Maximum gap near the Fermi level and maximum atomic spin moment computed for carbon vacancies

The table lists 8 carbon vacancies with their maximum gap near the Fermi level and maximum atomic spin moment. Every value comes from my r2SCAN calculations in the unnamed plane-wave code.

| crystal | crystal structure | defect | max. gap near the Fermi level (eV) | max. spin moment of an atom (μB) |
|---|---|---|---|---|
| Na2PtC2 | P-3m1 | C vacancy, cell of 29 atoms | 0.37 | 0.67 |
| Y2CN2O2 | P6_3/mmc | C vacancy, cell of 41 atoms | 2.68 | 0.41 |
| CaCN2 | R-3m | C vacancy, cell of 51 atoms | 2.03 | 0.36 |
| SiC | P6_3mc | C vacancy (site 2 of 2), cell of 71 atoms | 1.28 | 0.10 |
| MnCO3 | R-3c | C vacancy, cell of 39 atoms | 1.12 | 4.27 |
| Si4SnC5 | I-4m2 | C vacancy (site 1 of 3), cell of 49 atoms | 1.07 | 0.07 |
| ZnCdC2O6 | R-3 | C vacancy, cell of 39 atoms | 1.83 | 1.13 |
| ZnCO3 | R-3c | C vacancy, cell of 39 atoms | 2.58 | 1.12 |

- In this table, maximum gap near the Fermi level does not follow maximum atomic spin moment in any consistent direction.
- The spread in maximum gap near the Fermi level is set by the C vacancy in Y2CN2O2, at 2.68 eV, and the C vacancy in Na2PtC2, at 0.37 eV.
- The 4 crystals that contain oxygen have a mean maximum gap near the Fermi level of 2.05 eV. For the others it is 1.19 eV.